Calculated values of mean nearest-neighbour distance, elastic constant C12 and elastic constant C44 follow for 14 crystals that contain barium. Method: MACE-MPA-0. Program: MACE.

\begin{tabular}{lrrrr}
\hline
crystal & structure & mean nearest-neighbour distance (Å) & C12 (GPa) & C44 (GPa) \\
\hline
BaCa3O & Pm-3m & 2.878 & 26.27 & 25.31 \\
BaMg2As2 & P-3m1 & 2.846 & 32.17 & 37.22 \\
Ba4Zr5PbO15 & P4/mmm & 2.295 & 86.90 & 70.49 \\
Ba2RuBiO6 & Fm-3m & 2.233 & 74.88 & 35.35 \\
Ba3Zr2TiO9 & P-3m1 & 2.232 & 95.06 & 88.55 \\
Ba3Nb2SnO9 & P-3m1 & 2.210 & 65.28 & 32.69 \\
Ba2O3 & I4\_1md & 2.208 & 22.82 & 8.22 \\
Ba2InOsO6 & Fm-3m & 2.204 & 88.21 & 65.52 \\
Ba3HfTi2O9 & P-3m1 & 2.185 & 99.48 & 94.65 \\
Ba2MgTeO6 & Fm-3m & 2.176 & 77.43 & 84.38 \\
BaZrHfSnO6 & R3m & 2.170 & 95.23 & 46.87 \\
KBa3Ru2O9 & P6\_3/mmc & 2.169 & 48.10 & 26.49 \\
BaO2 & I4/mmm & 1.890 & 60.32 & 32.04 \\
BaSc2Si2O8 & P-3c1 & 1.778 & 44.44 & 21.69 \\
\hline
\end{tabular}

There is no clear trend between the mean nearest-neighbour distance and the elastic constant C44 here. Ba3Zr2TiO9 (2.232 Å) and Ba2O3 (2.208 Å) are close in mean nearest-neighbour distance. Their elastic constant C44 values, 88.55 GPa and 8.22 GPa, are well apart.